Results for films that contain indium: electron affinity, mean nearest-neighbour distance, ionisation energy and surface energy

This table holds electron affinity, mean nearest-neighbour distance, ionisation energy and surface energy of 6 films that contain indium, each computed with PBEsol using the unnamed code.

| crystal | crystal structure | film | electron affinity (eV) | mean nearest-neighbour distance (Å) | ionisation energy (eV) | surface energy (J/m²) |
|---|---|---|---|---|---|---|
| Ga2In2AsN3(11-20) | R3m | 7.1 Å | 4.6 | 2.01 | 5.0 | 0.82 |
| La2ScInO6(010) | P2_1/c | 8.5 Å | 3.0 | 2.13 | 5.7 | 1.19 |
| Ga4InP5(11-20) | R3m | 7.8 Å | 4.2 | 2.35 | 5.3 | 0.78 |
| AlInSbAs(11-20) | P3m1 | 4.3 Å | 3.7 | 2.51 | 5.4 | 0.47 |
| In4AsP3(11-20) | R3m | 8.4 Å | 4.0 | 2.54 | 5.2 | 0.63 |
| Li2InSbSe4(100) | I-4m2 | 8.4 Å | 4.6 | 2.67 | 4.7 | 0.30 |

The surface energy is highest for La2ScInO6(010) and lowest for Li2InSbSe4(100), at 1.19 J/m² and 0.30 J/m². The surface energy tends to fall as the mean nearest-neighbour distance rises, with some exceptions. Not every pair follows this. For La2ScInO6(010) the mean nearest-neighbour distance is 2.13 Å, for Ga2In2AsN3(11-20) it is 2.01 Å, yet the surface energy of La2ScInO6(010), at 1.19 J/m², is higher than the 0.82 J/m² of Ga2In2AsN3(11-20).